For 8 crystals of the Cu3Au type that contain molybdenum, the elastic constant C44, lattice parameter a and transverse speed of sound were calculated with MACE-MPA-0 in MACE. The results follow.

```json
[
  {"crystal": "PdMo3", "C44 (GPa)": 83.1, "a (Å)": 3.97, "transverse speed of sound (km/s)": 2.308},
  {"crystal": "NiMo3", "C44 (GPa)": 83.6, "a (Å)": 3.87, "transverse speed of sound (km/s)": 2.444},
  {"crystal": "AgMo3", "C44 (GPa)": 88.3, "a (Å)": 3.99, "transverse speed of sound (km/s)": 2.215},
  {"crystal": "PtMo3", "C44 (GPa)": 101.6, "a (Å)": 3.97, "transverse speed of sound (km/s)": 2.505},
  {"crystal": "Fe3Mo", "C44 (GPa)": 116.4, "a (Å)": 3.59, "transverse speed of sound (km/s)": 2.589},
  {"crystal": "Co3Mo", "C44 (GPa)": 141.1, "a (Å)": 3.59, "transverse speed of sound (km/s)": 3.531},
  {"crystal": "Rh3Mo", "C44 (GPa)": 194.0, "a (Å)": 3.86, "transverse speed of sound (km/s)": 3.784},
  {"crystal": "Ru3Mo", "C44 (GPa)": 204.3, "a (Å)": 3.87, "transverse speed of sound (km/s)": 3.824}
]
```

Where the transverse speed of sound is higher, the elastic constant C44 is mostly higher too. PdMo3 and AgMo3 depart from this. PdMo3 has the higher transverse speed of sound (2.308 km/s against 2.215 km/s), yet its elastic constant C44 is lower (83.1 GPa against 88.3 GPa). No crystal in the table exceeds the transverse speed of sound of Ru3Mo, which is 3.824 km/s. None falls below that of AgMo3, which is 2.215 km/s.